For 8 crystals of four elements, density, mean nearest-neighbour distance and formation energy were calculated with PBEsol, using VASP 6.6.1. The table gives the results.

```
crystal       structure  density (g/cm³)  mean nearest-neighbour distance (Å)  formation energy (eV/atom)
HfTiNbN3           P3m1            9.613                               2.1635                      −1.714
Hf2Ti2VN5        I4/mmm            9.435                               2.0739                      −1.769
Al4Ni3Cu3Ag2       P3m1            7.392                               2.4495                      −0.246
ScInCd3O6           R3m            6.098                               2.1548                      −1.685
YCuSeO              R3m            5.906                               2.2231                      −1.817
KTlPb2I6           C2/m            5.853                               3.2415                      −0.968
Zr2NbGe2C         I-4m2            5.474                               2.3221                       0.244
Al3Ga2Sb4P          R3m            4.521                               2.5652                      −0.155
```

3.2415 Å for KTlPb2I6 is the largest mean nearest-neighbour distance listed. The smallest is 2.0739 Å, for Hf2Ti2VN5. The table shows a tendency: a higher density goes mostly with a smaller mean nearest-neighbour distance. Against the trend, Al4Ni3Cu3Ag2 has a higher density than YCuSeO, 7.392 g/cm³ against 5.906 g/cm³, and a mean nearest-neighbour distance that is larger, 2.4495 Å against 2.2231 Å. YCuSeO and KTlPb2I6 have nearly the same density, 5.906 g/cm³ and 5.853 g/cm³. Their mean nearest-neighbour distance differs clearly: 2.2231 Å against 3.2415 Å.